For 15 point defects in crystals that contain carbon I calculated distance to the site's neighbours, change in volume per atom and density of states near the Fermi level with PBE. The runs were done in VASP 6.6.1, and the results are in the table.

| crystal | crystal structure | defect | mean distance to neighbours (Å) | change in volume (%) | DOS within 0.4 eV of the Fermi level (states/eV per atom) |
|---|---|---|---|---|---|
| Ti3CN2 | P-3m1 | Cl-doped, cell of 24 atoms | 2.3920 | 5.02 | 0.389 |
| LaB4C2 | Amm2 | S-doped, cell of 28 atoms | 2.5834 | 13.41 | 0.137 |
| TaVC2 | R-3m | 14.3% Mo | 2.1774 | 0.99 | 0.433 |
| W2C | P-31m | P-doped, cell of 27 atoms | 2.3190 | 3.16 | 0.590 |
| Zr4AlCdC2 | P-6m2 | Sn-doped, −0.75% biaxial strain in the (0001) plane, cell of 32 atoms | 3.1907 | 0.22 | 0.516 |
| TaC | P6_3mc | N-doped, cell of 32 atoms | 2.0624 | -0.37 | 0.383 |
| Si5GeSnC5 | P3m1 | 20% B | 2.1301 | 1.95 | 0.163 |
| Zr2Hf2CN3 | R-3m | 8.33% O | 2.3785 | 0.14 | 0.283 |
| Si2GeC | R3m | 25% P | 2.1218 | -0.96 | 0.206 |
| V2AlC | P6_3/mmc | 25% Zn | 2.8345 | 0.14 | 0.583 |
| Nb4C3N | P-6m2 | 8.33% W | 2.2284 | -0.87 | 0.606 |
| WSiC2 | P6_3mc | N-doped, cell of 32 atoms | 2.0056 | -0.59 | 0.417 |
| TiTaNbC3 | P3m1 | Pb-doped, cell of 24 atoms | 2.3539 | 3.46 | 0.366 |
| Ti7NbC4 | R3m | 25% Cl | 2.3704 | 5.56 | 0.735 |
| Ti2CN | P4/mmm | V-doped, cell of 32 atoms | 2.1282 | -0.71 | 0.332 |

The highest density of states near the Fermi level in the table belongs to Ti7NbC4 with 25% Cl (0.735 states/eV per atom), the lowest to S-doped LaB4C2 (0.137 states/eV per atom). In this set, distance to the site's neighbours does not follow density of states near the Fermi level in any clear way.